### Computed values of elastic constant C11, Young's modulus, elastic constant C44 and density: crystals that contain lithium

For each of 7 crystals that contain lithium, the table gives elastic constant C11, Young's modulus, elastic constant C44 and density. The values come from calculations with r2SCAN, carried out in the unnamed code.

```
crystal          structure  C11 (GPa)  Young's modulus (GPa)  C44 (GPa)  density (g/cm³)
LiTaO3    cubic perovskite      485.2                  288.9       74.9              6.5
LiScRhSb             F-43m      166.5                  154.7       83.4              7.0
LiLuRhSb             F-43m      160.7                  145.9       75.2              9.7
LiYRhSb              F-43m      157.2                  137.5       65.2              7.3
Li2HfF6              P-31m      110.7                  105.2       53.2              5.2
Li2ZrF6              P-31m      108.6                  102.7       52.7              3.7
Li2NbF6              P-31m       99.9                   83.8       46.5              3.8
```

Where the density is higher, the elastic constant C44 is mostly higher as well. Against the trend, LiLuRhSb, although its density (9.7 g/cm³) is higher than that of LiScRhSb (7.0 g/cm³), has an elastic constant C44 of 75.2 GPa, which is lower than the 83.4 GPa of LiScRhSb. Li2ZrF6 has the lowest density in the table, at 3.7 g/cm³. The highest density, 9.7 g/cm³, is found for LiLuRhSb.

Whether each of these crystals can be synthesized is not established by these calculations, and some are known only as hypothetical structures.